The following table holds the linear thermal expansion coefficient at 300 K, entropy at 298 K, mean nearest-neighbour distance and Grüneisen parameter of 8 crystals of the Cu3Au type. Each value was obtained from a PET-OMAD-S calculation in UPET.

| crystal | linear thermal expansion at 300 K (×10⁻⁶/K) | entropy at 298 K (J/(K·mol of atoms)) | mean nearest-neighbour distance (Å) | Grüneisen parameter at 300 K |
|---|---|---|---|---|
| Cu3Rh | 14.1 | 32 | 2.57 | 2.333 |
| TiIr3 | 7.8 | 33 | 2.71 | 2.470 |
| TaRu3 | 7.3 | 33 | 2.72 | 2.296 |
| AgMo3 | 10.1 | 33 | 2.79 | 2.755 |
| TiAl3 | 10.6 | 24 | 2.79 | 1.296 |
| HfAl3 | 14.3 | 29 | 2.87 | 2.006 |
| ZrHg3 | 15.8 | 51 | 3.08 | 2.452 |
| SrBi3 | 23.2 | 56 | 3.52 | 2.469 |

At 3.52 Å, the mean nearest-neighbour distance of SrBi3 is the largest in the table. At the other end stands Cu3Rh, with 2.57 Å. As a rule, a larger linear thermal expansion coefficient at 300 K goes with a larger mean nearest-neighbour distance, though the rule need not hold for every pair. Compare Cu3Rh with TaRu3. The linear thermal expansion coefficient at 300 K is 14.1 ×10⁻⁶/K for Cu3Rh and 7.3 ×10⁻⁶/K for TaRu3. The mean nearest-neighbour distance, however, is 2.57 Å for Cu3Rh and 2.72 Å for TaRu3, so it is smaller for Cu3Rh.